The table lists distance to the site's neighbours and change in volume per atom for 19 point defects in crystals that contain indium. All values were calculated at the LDA level with CP2K.

```
crystal      crystal structure                                                              defect  mean distance to neighbours (Å)  change in volume (%)
In5As2P3                 I-4m2                                                              10% Si                           2.3332                -2.270
CuInS2                   P-4m2                                                              10% Zn                           2.3142                -1.463
Mg2InCuS4                I-42m                                          Mn-doped, cell of 32 atoms                           2.3223                 1.512
GaInSbP                   Pmm2                                                            12.5% Ge                           2.4922                -1.660
ZnInAsSe                   R3m                                          Cd-doped, cell of 28 atoms                           2.6444                 1.433
GaIn2As3                 I-4m2                                                              25% Cd                           2.5827                -0.885
InN                zinc blende                                                            12.5% Zr                           2.0735                 0.802
GaInSe2                    R3m                                          Si-doped, cell of 28 atoms                           2.4229                -0.386
In3AsP2                   Pmm2                                           S-doped, cell of 24 atoms                           2.6139                 1.295
Al3InSb3As                 R3m                                                            16.7% Se                           2.6395                -1.067
AlIn2Sb2As                P3m1  Ge-doped, +2% biaxial strain in the (0001) plane, cell of 24 atoms                           2.6446                -0.710
In4As3P                   Amm2                                                            16.7% Sn                           2.6935                 2.571
Al5InN6                   P3m1                                                             16.7% C                           1.9789                 2.475
AlGa2InSb3P                 Pm                                          Zn-doped, cell of 32 atoms                           2.5337                -0.795
Sc2Al2InN5                 R3m                                                               20% O                           2.1999                -0.104
GaIn2Te2Se                P3m1                                                              25% Pb                           3.1597                 2.170
Ga3In2SbAs4                R3m                                                              25% Cd                           2.6005                -0.564
In3AsPN                   P3m1                                          Se-doped, cell of 24 atoms                           2.6509                 1.472
Ga3In2N5                   R3m                                                             6.67% O                           2.1064                 0.284
```

Change in volume per atom and distance to the site's neighbours show no clear relation in this table. Mean change in volume per atom: -0.959 % for the 5 crystals that contain antimony, 0.636 % for the rest.